For 12 films with (100) faces that contain carbon, the table gives the mean nearest-neighbour distance and surface energy, all calculated in UPET at the PET-OMat-S level.

\begin{tabular}{lrrrr}
\hline
crystal & crystal structure & film & mean nearest-neighbour distance (Å) & surface energy (J/m²) \\
\hline
NaLiC2(100) & Imm2 & 4.1 Å & 1.80 & 0.262 \\
Zr4As4C(100) & I4/mmm & 4.6 Å & 2.44 & 0.584 \\
Ti4CS(100) & I-4m2 & 6.7 Å & 2.12 & 1.099 \\
TaNbC2(100) & C2/m & 17.8 Å & 2.19 & 1.153 \\
Si2CN4(100) & Aea2 & 5.5 Å & 1.47 & 1.226 \\
Si5C(100) & Imm2 & 7.1 Å & 2.02 & 1.334 \\
HfTi2Nb3C6(100) & C2/m & 19.9 Å & 2.18 & 1.482 \\
Sc3CoC4(100) & Immm & 6.8 Å & 1.82 & 1.630 \\
Hf2Mo2CN(100) & Cmmm & 13.9 Å & 2.13 & 1.719 \\
YNi2B2C(100) & I4/mmm & 7.1 Å & 1.83 & 2.044 \\
Ti3Ta2NbC6(100) & C2/m & 14.0 Å & 2.15 & 3.283 \\
NbW3C4(100) & Imm2 & 5.9 Å & 2.09 & 3.292 \\
\hline
\end{tabular}

For this set, the mean nearest-neighbour distance and the surface energy look largely unrelated. Although the mean nearest-neighbour distance of NaLiC2(100) (1.80 Å) is close to that of Sc3CoC4(100) (1.82 Å), the surface energy is quite different: 0.262 J/m² for NaLiC2(100) and 1.630 J/m² for Sc3CoC4(100).